## Density, mean nearest-neighbour distance, minimum direct gap and formation energy in a set of crystals that contain bismuth

Using vdW-DF-C09 in SIESTA, the density, mean nearest-neighbour distance, minimum direct gap and formation energy were calculated for 11 crystals that contain bismuth, and these values make up the table below.

```
crystal,structure,density (g/cm³),mean nearest-neighbour distance (Å),minimum direct gap (eV),formation energy (eV/atom)
GeBi2Te3Se,R3m,7.29,3.01,0.332,-0.254
AgBiCl4,C2/m,4.82,2.73,1.436,-1.014
YBi2SbS6,Cm,5.48,2.70,1.023,-0.971
BiSeS,C2/m,7.02,2.60,0.878,-0.428
LiBiS2,Amm2,5.19,2.59,1.359,-0.769
Ba2BiSbO6,R-3,7.32,2.20,2.277,-2.340
Ba2TaBiO6,R-3,8.06,2.17,2.533,-2.952
ScBiO3,R3c,7.42,2.13,2.922,-2.640
Na2NbBiO6,R3,5.77,2.06,1.208,-2.027
BiFeO3,R3c,8.58,2.03,0.717,-1.457
AlBiO3,R3c,8.58,2.01,2.672,-2.346
```

Although the mean nearest-neighbour distance of BiSeS (2.60 Å) is almost equal to that of LiBiS2 (2.59 Å), the two crystals differ clearly in density, with 7.02 g/cm³ and 5.19 g/cm³. There is a tendency in the table for a larger mean nearest-neighbour distance to go together with a lower density, even if not every crystal fits it.

When GeBi2Te3Se and LiBiS2 are compared, the tendency is reversed: GeBi2Te3Se has the larger mean nearest-neighbour distance, 3.01 Å against 2.59 Å, yet its density is higher, 7.29 g/cm³ against 5.19 g/cm³. The mean density of the other crystals is 5.96 g/cm³, while the 6 that contain oxygen reach a mean of 7.62 g/cm³.